Shear modulus and lattice parameter a of crystals with the rock-salt structure

The table below lists the shear modulus and lattice parameter a of 15 crystals with the rock-salt structure, all calculated with SCAN in VASP.

```
crystal  shear modulus (GPa)  a (Å)
CsI                        5   7.76
KI                         7   7.06
NaI                       10   6.42
RbF                       15   5.61
InSe                      15   5.86
PbTe                      27   6.50
PbSe                      30   6.15
SnSe                      32   6.00
CdSe                      35   5.68
LiF                       61   3.97
TaN                      110   4.38
InN                      113   4.65
HfN                      168   4.50
TaC                      231   4.45
VC                       249   4.14
```

- The highest shear modulus in the table belongs to VC, at 249 GPa, and the lowest shear modulus to CsI, at 5 GPa.
- Sorting the table by lattice parameter a reveals a broad trend: crystals with a larger lattice parameter a mostly have a lower shear modulus.
- SnSe and RbF do not fit the pattern. The lattice parameter a of SnSe, 6.00 Å, is larger than that of RbF, 5.61 Å, but its shear modulus is higher: 32 GPa versus 15 GPa.
- TaN and TaC have nearly the same lattice parameter a, 4.38 Å and 4.45 Å, yet their shear moduli differ clearly: 110 GPa against 231 GPa.
- Averaged over the 3 crystals that contain iodine, the shear modulus comes to 7 GPa. For the others it is 90 GPa.